Calculations were carried out with SIESTA 5.4.2 at the PBE level for 20 point defects in crystals that contain lithium. The distance to the site's neighbours and change in volume per atom obtained are listed below.

| crystal | crystal structure | defect | mean distance to neighbours (Å) | change in volume (%) |
|---|---|---|---|---|
| Li2NbBiO6 | R-3 | 16.7% P | 2.4302 | 33.41 |
| LiScTaS4 | P2/m | 25% Cl | 2.9435 | 8.35 |
| NaLiCl2O8 | Amm2 | Se-doped, cell of 24 atoms | 1.7095 | 4.40 |
| RbLi2H3 | P-3m1 | 25% Mg | 2.2321 | 4.03 |
| LiO2 | Pnnm | F-doped, cell of 24 atoms | 1.5389 | 2.40 |
| LiZn3SbO6 | R-3c | Pt-doped, cell of 44 atoms | 2.4833 | 1.79 |
| Li | R-3m | Y-doped, cell of 48 atoms | 3.1903 | 1.56 |
| LiCu2P2 | I4/mmm | 10% S | 2.4185 | 1.20 |
| LiMg2 | P-3m1 | Pb-doped, cell of 24 atoms | 3.1988 | 1.02 |
| Li3Au | Fm-3m | Ag-doped, cell of 32 atoms | 2.7478 | 0.74 |
| Li4FeCuCl8 | C2/m | Zn-doped, cell of 28 atoms | 2.4880 | 0.56 |
| BaSrLi2H6 | P4/mmm | 8.33% O | 1.8585 | 0.29 |
| Li3Mg3Hg2 | P-6m2 | Al-doped, cell of 24 atoms | 2.9777 | 0.05 |
| Li2PtH4 | I4/mmm | Ag-doped, cell of 28 atoms | 1.7277 | −0.01 |
| Li6CoCl8 | Fm-3m | Zn-doped, cell of 30 atoms | 2.4935 | −0.16 |
| LiAg | R-3m | Cu-doped, cell of 32 atoms | 2.7899 | −0.59 |
| LiAg3 | P6_3/mmc | 25% Cu | 2.8573 | −1.13 |
| Sr4LiMg | I422 | Zn-doped, cell of 24 atoms | 3.5391 | −2.06 |
| Li2Te | antifluorite | 12.5% As | 2.6914 | −2.61 |
| LiH | rock salt | 12.5% Ni | 1.7643 | −5.77 |

Within this table, the distance to the site's neighbours shows no recognisable trend with the change in volume per atom. The 4 crystals that contain oxygen have a mean change in volume per atom of 10.50 %, while the mean for the others is 0.34 %.